### Calculated Young's modulus, minimum optical phonon frequency and formation energy of crystals that contain zirconium

Below, 15 crystals that contain zirconium are listed together with their Young's modulus, minimum optical phonon frequency and formation energy. All values were obtained from calculations with LDA in CP2K 2026.2.

```
crystal	structure	Young's modulus (GPa)	min. optical phonon at Γ (cm⁻¹)	formation energy (eV/atom)
ZrO2	fluorite	314	268	-3.809
ZrTiCo2P2	P-4m2	267	174	-1.086
ZrS2	CdI2 type	77	167	-1.770
ZrNi3	Cu3Au type	208	159	-0.467
ZrGeO4	I-4m2	156	154	-2.743
ZrTiCo2As2	P-4m2	248	144	-0.932
ZrGeO4	Cmmm	288	118	-2.773
ZrZn3	Cu3Au type	144	106	-0.279
ZrTiPTe2	R3m	84	77	-1.105
ZrTiS4	P-3m1	84	42	-1.626
ZrSnSe4	P2/m	46	38	-0.791
Zr2SeS3	P3m1	72	33	-1.675
ZrSnSe2S2	P2/m	53	32	-0.939
ZrSiO4	F-43m	56	26	-3.179
Zr2TiSnS8	P2/m	72	-90	-1.350
```

In most cases, the minimum optical phonon frequency is higher where the Young's modulus is higher. The tendency is not followed by ZrGeO4 (Cmmm) and ZrS2. Although the Young's modulus of ZrGeO4 (Cmmm) is higher (288 GPa against 77 GPa), its minimum optical phonon frequency is lower than that of ZrS2 (118 cm⁻¹ against 167 cm⁻¹). Zr2TiSnS8 and ZrSnSe4 constitute a further case that runs counter to the tendency. The Young's modulus is higher for Zr2TiSnS8, at 72 GPa versus 46 GPa, whereas the minimum optical phonon frequency is lower for Zr2TiSnS8 (−90 cm⁻¹) than for ZrSnSe4 (38 cm⁻¹).

By convention, imaginary phonon frequencies are given as negative numbers in the table. A structure with such frequencies is not stable in the form considered.